**Crystals that contain cadmium: density, volume per atom and band gap**

We calculated the density, volume per atom and band gap of 9 crystals that contain cadmium with PBE+D4, using VASP. The values are collected below.

```
crystal      structure  density (g/cm³)  volume per atom (Å³)  band gap (eV)
MgCdS2             R3m             3.52                23.697           1.95
Mg3Cd3Sb4        P-42m             5.05                29.479           0.00
CdSe       zinc blende             5.53                28.722           0.57
Zn3CdTe4          P3m1             5.71                29.790           0.92
CdTe       zinc blende             5.76                34.596           0.72
CdS            WC type             5.81                20.653           0.00
CdS          rock salt             5.99                20.020           0.25
CdO           P4_2/mnm             6.13                17.387           0.00
ZnCd5O6          P-3m1             7.85                12.745           0.00
```

Sorting by volume per atom roughly reverses the order by density: a larger volume per atom mostly goes with a lower density. An exception appears with CdTe, whose volume per atom of 34.596 Å³ exceeds that of MgCdS2 (23.697 Å³). Its density, 5.76 g/cm³, is nevertheless higher than that of MgCdS2, 3.52 g/cm³.

CdTe has the larger volume per atom but still the higher density. The reason is its mean atomic mass of 120.0 u, against 50.2 u for MgCdS2. Density is mass over volume, and here the mass difference dominates. CdTe has the largest volume per atom, at 34.596 Å³. ZnCd5O6 has the smallest, at 12.745 Å³. Calculations with PBE+D4 usually yield band gaps that are smaller than measured.